## Data brief: elastic constant C13 and density of crystals of two elements

Calculated values of elastic constant C13 and density are given for 13 crystals of two elements. The calculations used MEAM in LAMMPS.

\begin{tabular}{lrrr}
\hline
crystal & structure & C13 (GPa) & density (g/cm³) \\
\hline
MnCo3 & P-6m2 & 123.9 & 8.54 \\
Co5Cu & P-3m1 & 130.1 & 8.83 \\
Ni5Pd3 & I4/mmm & 156.8 & 10.05 \\
Co4Pd & I4/mmm & 159.4 & 9.59 \\
AlNi & R-3m & 130.1 & 5.54 \\
Ni3Pd2 & I4/mmm & 153.4 & 10.27 \\
Co3Pd2 & I4/mmm & 151.7 & 10.31 \\
Fe4Ni & R-3m & 116.8 & 8.04 \\
MnCo7 & P4/mmm & 181.3 & 8.73 \\
Ni8W & I4/mmm & 196.2 & 10.63 \\
AlPd8 & I4/mmm & 172.9 & 11.31 \\
CrNi3 & P-6m2 & 100.5 & 8.45 \\
ZrAg & P4/nmm & 87.7 & 8.28 \\
\hline
\end{tabular}

Of all the entries, Ni8W has the highest elastic constant C13, at 196.2 GPa. The lowest elastic constant C13, 87.7 GPa, is found for ZrAg. The density and the elastic constant C13 broadly move together: crystals with a higher density generally have a higher elastic constant C13. Compare Co3Pd2 with MnCo7: the density is 10.31 g/cm³ against 8.73 g/cm³, so higher for Co3Pd2, while the elastic constant C13 of Co3Pd2 is lower, 151.7 GPa against 181.3 GPa. A similar density does not mean a similar elastic constant C13. For Co5Cu and MnCo7 the density is 8.83 g/cm³ and 8.73 g/cm³, but the elastic constant C13 is 130.1 GPa and 181.3 GPa.